## Table of lattice parameter a, density of states near the Fermi level and density for crystals of space group P4mm that contain nitrogen

This table contains calculated lattice parameter a, density of states near the Fermi level and density for 13 crystals of space group P4mm that contain nitrogen. Method: PBE. Code: VASP. Calculations of this kind do not show whether all of these crystals can be made. Some of them exist only on paper.

```
crystal       a (Å)  DOS within 0.2 eV of the Fermi level (states/eV per atom)  density (g/cm³)
HfRu2MoN2    3.0317                                                       0.81           10.927
Mn2Ni3Pd3N2  4.0011                                                       0.66            8.308
Mg2Ni3Pd3N2  4.0215                                                       0.65            7.369
Cd2Ni3Pd3N2  4.0555                                                       0.62            9.397
Hf2WMoN4     3.0986                                                       0.54           13.151
Hf2TiMoN4    3.1372                                                       0.49           10.591
Ta3V3N4      3.0281                                                       0.48           11.263
Hf2CrWN2     3.1567                                                       0.46           13.630
ZrTaNb2N4    3.1318                                                       0.42            9.601
HfNbCr2N2    3.0676                                                       0.40            9.644
NbCr2WN2     2.9983                                                       0.38           10.295
Zr2HfCrN4    3.2013                                                       0.35            8.511
Ba2Hf2N3F3   4.2624                                                       0.12            6.938
```

The density is highest for Hf2CrWN2 and lowest for Ba2Hf2N3F3, at 13.630 g/cm³ and 6.938 g/cm³ respectively. A larger lattice parameter a mostly goes with a lower density in these crystals. The trend does not hold for Hf2CrWN2 relative to NbCr2WN2: lattice parameter a 3.1567 Å against 2.9983 Å, density 13.630 g/cm³ against 10.295 g/cm³. The crystal with the larger lattice parameter a thus has the higher density. For the 3 members that contain tungsten, the mean density is 12.359 g/cm³. For all other members it is 9.255 g/cm³.